The longitudinal speed of sound and maximum zone-centre phonon frequency without LO shift were calculated for 9 crystals of space group P1. The method is PET-OMat-S. The program is UPET 0.3.1.

```
crystal,longitudinal speed of sound (km/s),"max. phonon at Γ, no LO shift (cm⁻¹)"
YSc2GaN4,7.3,610
HfZn4Si2GeN8,6.8,841
K2Li8NbVO10,6.4,804
Si6PbC,5.9,721
Al4Sb2AsP,5.4,384
AlGa3Sb2P6,4.9,402
Ag4SiGeS6,4.0,536
ScAgTeS,3.3,343
SiSn6Pb5,2.7,271
```

Crystals with a higher maximum zone-centre phonon frequency without LO shift mostly have a higher longitudinal speed of sound. The tendency does not hold for K2Li8NbVO10 and YSc2GaN4. The maximum zone-centre phonon frequency without LO shift of K2Li8NbVO10 is higher (804 cm⁻¹, against 610 cm⁻¹ for YSc2GaN4). Its longitudinal speed of sound is lower (6.4 km/s, against 7.3 km/s). Ag4SiGeS6 and Al4Sb2AsP are another exception. Ag4SiGeS6 has the higher maximum zone-centre phonon frequency without LO shift (536 cm⁻¹ against 384 cm⁻¹), but its longitudinal speed of sound is lower: 4.0 km/s against 5.4 km/s. The largest value of the maximum zone-centre phonon frequency without LO shift is 841 cm⁻¹, for HfZn4Si2GeN8. The smallest is 271 cm⁻¹, for SiSn6Pb5.